### Computed substitution energy, maximum gap near the Fermi level, distance to the site's neighbours and change in volume per atom of selected antimony-doped crystals

The table below lists the substitution energy, maximum gap near the Fermi level, distance to the site's neighbours and change in volume per atom of 10 antimony-doped crystals, all calculated with r2SCAN+rVV10 in the unnamed code.

\begin{tabular}{lrrrrrr}
\hline
crystal & crystal structure & defect & substitution energy (eV) & max. gap near the Fermi level (eV) & mean distance to neighbours (Å) & change in volume (\%) \\
\hline
Ge2Sn4Te3Se3 & Pm & Sb-doped, cell of 24 atoms & 0.63 & 0.2 & 3.074 & 1.4 \\
WMoSe2S2 & P-6m2 & Sb-doped, cell of 24 atoms & 4.89 & 0.3 & 2.559 & 4.1 \\
ZnSiN2 & Pna2\_1 & Sb-doped, cell of 32 atoms & 6.56 & 2.1 & 2.051 & 4.0 \\
Ge2As2Te5 & P-3m1 & Sb-doped, cell of 36 atoms & 0.41 & 0.3 & 3.025 & 0.7 \\
AlN & zinc blende & Sb-doped, cell of 54 atoms & 7.96 & 2.9 & 2.189 & 2.6 \\
Ga2Se3 & I4\_1md & Sb-doped, cell of 40 atoms & 2.12 & 1.4 & 2.619 & 1.3 \\
WMoS4 & P-6m2 & Sb-doped, cell of 24 atoms & 3.02 & 0.8 & 2.764 & 3.0 \\
ZrSiO4 & I4\_1/amd & Sb-doped, cell of 36 atoms & 8.53 & 2.8 & 1.915 & 4.2 \\
SnPb5Te4S2 & Pm & Sb-doped, cell of 24 atoms & 1.61 & 0.4 & 3.063 & -0.7 \\
Al4C3 & R-3m & Sb-doped, cell of 63 atoms & 6.55 & 1.0 & 2.439 & 3.9 \\
\hline
\end{tabular}

Looking at the maximum gap near the Fermi level, the two ends of the range are Sb-doped AlN at 2.9 eV and Sb-doped Ge2Sn4Te3Se3 at 0.2 eV. The data suggest that the substitution energy tends to increase with the maximum gap near the Fermi level, even if not every crystal follows this. Sb-doped Ga2Se3 and Sb-doped WMoSe2S2 are a case where the tendency fails, since Sb-doped Ga2Se3 has the larger maximum gap near the Fermi level (1.4 eV compared with 0.3 eV) but a substitution energy that is lower (2.12 eV compared with 4.89 eV). Each defect is neutral, and its energy is calculated for atoms exchanged with the pure elements.